**Calculated net spin moment per atom and density of states near the Fermi level of crystals of the CsCl type**

Calculations with PW91 in FLEUR were carried out for 7 crystals of the CsCl type. The table gives the resulting net spin moment per atom and density of states near the Fermi level. All calculations were performed on structures that had been relaxed beforehand with PBEsol. The mean atomic mass is obtained from the composition and does not depend on the calculations.

```
crystal  net moment per atom (μB)  DOS within 0.2 eV of the Fermi level (states/eV per atom)  mean atomic mass (u)
FeNi                         1.73                                                      1.529                 57.27
CoRu                         0.79                                                      1.628                 80.00
FePd                         1.69                                                      1.363                 81.13
FeRh                         2.09                                                      1.029                 79.38
FePt                         1.70                                                      1.286                125.46
MnNi                         2.17                                                      0.765                 56.82
TiAu                         0.43                                                      1.280                122.42
```

A larger net spin moment per atom mostly goes together with a lower mean atomic mass in this table. Not every pair follows the trend, however. FePt has a larger net spin moment per atom than CoRu, with 1.70 μB compared with 0.79 μB, but its mean atomic mass of 125.46 u is higher than the 80.00 u of CoRu. Dividing the table into the 4 crystals that contain iron and the remainder gives mean net spin moments per atom of 1.80 μB and 1.13 μB, respectively.